Table of electronic permittivity and minimum direct gap for crystals that contain thallium

The table below lists the electronic permittivity and minimum direct gap of 13 crystals that contain thallium, all calculated with PBEsol in VASP.

| crystal | electronic relative permittivity | minimum direct gap (eV) |
|---|---|---|
| LiTlGeF6 (F-43m) | 2.518 | 4.7 |
| ScTlS2 (P6_3/mmc) | 9.396 | 1.5 |
| TlCl (Cmcm) | 5.340 | 2.1 |
| NbTl3Se4 (I-43m) | 8.966 | 1.8 |
| KTlO (C2/m) | 5.186 | 1.7 |
| AlTlO2 (Fd-3m) | 5.415 | 2.4 |
| TlI (CsCl type) | 7.703 | 1.8 |
| Tl3SbO3 (R3m) | 8.512 | 1.6 |
| NbTlF8 (Amm2) | 3.039 | 2.2 |
| ZnTlF3 (cubic perovskite) | 3.518 | 3.9 |
| VTl3Se4 (I-43m) | 10.115 | 1.5 |
| TaTl3O4 (I-43m) | 5.814 | 2.8 |
| ScTlF4 (P4/mmm) | 2.786 | 4.4 |

The 4 crystals that contain fluorine have a mean minimum direct gap of 3.8 eV, compared with 1.9 eV for the rest. The minimum direct gap generally moves against the electronic permittivity. Crystals with a higher electronic permittivity mostly show a smaller minimum direct gap, even if not all of them do. Compare TaTl3O4 with KTlO. TaTl3O4 has a higher electronic permittivity, 5.814 against 5.186, and still its minimum direct gap, at 2.8 eV, is larger than that of KTlO, at 1.7 eV.